## Table of band gap, maximum lasting d-shell moment and maximum instantaneous d-shell moment for crystals of space group R3c that contain oxygen

The table lists the band gap, maximum lasting d-shell moment and maximum instantaneous d-shell moment of 6 crystals of space group R3c that contain oxygen, calculated with PBEsol+DMFT in w2dynamics 1.1.5 on the bands of Quantum ESPRESSO 7.5. A prior relaxation with PBEsol provided the crystal structures for these calculations. The calculations assume a paramagnet at 600 K.

```
crystal  band gap (eV)  max. lasting moment of a d shell (μB)  max. instantaneous moment of a d shell (μB)
AlFeO3             4.6                                  4.721                                         4.75
FeSbO3             3.8                                  4.708                                         4.73
CrBiO3             2.5                                  2.894                                         3.04
ScCrO3             2.5                                  2.876                                         3.03
TiCrO3             0.0                                  2.211                                         2.51
RuSbO3             0.0                                  0.209                                         1.35
```

Where the maximum instantaneous d-shell moment is larger, the band gap is usually larger too.